## Crystals of space group P-6m2 that contain nitrogen: elastic constant C33, longitudinal speed of sound and lattice parameter a

Below are 9 crystals of space group P-6m2 that contain nitrogen with their elastic constant C33, longitudinal speed of sound and lattice parameter a. All values are calculated: SevenNet-0, run in SevenNet.

| crystal | C33 (GPa) | longitudinal speed of sound (km/s) | a (Å) |
|---|---|---|---|
| TiNb2CN2 | 696.4 | 8.174 | 2.9926 |
| TiV2CN2 | 525.8 | 7.574 | 2.8710 |
| WMo3N4 | 757.6 | 6.877 | 2.8685 |
| VCr2N3 | 844.1 | 8.783 | 2.7331 |
| Hf3MoN4 | 487.7 | 5.434 | 3.1006 |
| HfVN2 | 530.5 | 5.934 | 3.0140 |
| Ta3W2N5 | 777.3 | 5.652 | 2.9089 |
| TaNb3N4 | 482.4 | 6.589 | 3.0397 |
| HfTiN2 | 549.7 | 6.673 | 3.0487 |

Of all entries, VCr2N3 has the highest elastic constant C33 (844.1 GPa) and TaNb3N4 the lowest (482.4 GPa). Where the lattice parameter a is larger, the elastic constant C33 is mostly lower. Compare TiNb2CN2 and TiV2CN2. The lattice parameter a of TiNb2CN2 is larger (2.9926 Å against 2.8710 Å), but its elastic constant C33, 696.4 GPa, is higher than that of TiV2CN2, 525.8 GPa. TiV2CN2 and WMo3N4 have nearly the same lattice parameter a, 2.8710 Å and 2.8685 Å, but clearly different elastic constants C33: 525.8 GPa and 757.6 GPa. Averaged over the 3 crystals that contain hafnium, the elastic constant C33 is 522.6 GPa. For the others it is 680.6 GPa.